# Distance to the site's neighbours, change in volume per atom and maximum gap near the Fermi level in point defects in crystals that contain tellurium, calculated values

For 12 point defects in crystals that contain tellurium, the table gives the distance to the site's neighbours, change in volume per atom and maximum gap near the Fermi level as calculated with PBE using VASP 6.6.1.

| crystal | crystal structure | defect | mean distance to neighbours (Å) | change in volume (%) | max. gap near the Fermi level (eV) |
|---|---|---|---|---|---|
| Sb2As2Te5Se | Cm | I-doped, cell of 30 atoms | 3.248 | 0.952 | 0.38 |
| GeTe | R3m | 6.25% Sb | 3.069 | 0.818 | 0.32 |
| MgTe | zinc blende | I-doped, cell of 32 atoms | 3.049 | 2.195 | 2.18 |
| CdHgTeS | P2 | Sb-doped, cell of 24 atoms | 2.869 | −0.799 | 0.37 |
| Mg2TeS | Cm | 12.5% Bi | 2.829 | 0.483 | 0.81 |
| RbCuTe | P4/nmm | Zn-doped, +1% biaxial strain in the (001) plane, cell of 24 atoms | 2.802 | 0.207 | 0.21 |
| Mg3ZnTe4 | P-43m | Ag-doped, cell of 32 atoms | 2.796 | −0.393 | 1.53 |
| ZnTe | wurtzite | Mg-doped, +0.8% biaxial strain in the (0001) plane, cell of 36 atoms | 2.789 | 0.436 | 1.11 |
| Cd5Te4Se | Cm | Sb-doped, cell of 30 atoms | 2.785 | −0.177 | 0.37 |
| ZnCd2Te3 | P3m1 | Li-doped, cell of 24 atoms | 2.767 | −0.126 | 0.86 |
| Li3SbTe4 | P-43m | As-doped, cell of 32 atoms | 2.747 | −1.686 | 0.36 |
| Zn4TeSe3 | P-43m | Li-doped, cell of 32 atoms | 2.557 | −0.309 | 1.07 |

As a rule, the distance to the site's neighbours is larger where the change in volume per atom is larger, with some exceptions. One exception is Mg-doped ZnTe. It has a larger change in volume per atom than Sb-doped CdHgTeS, 0.436 % against −0.799 %, but a smaller distance to the site's neighbours, 2.789 Å against 2.869 Å. I-doped MgTe has the largest change in volume per atom in the table (2.195 %). The smallest belongs to As-doped Li3SbTe4 (−1.686 %).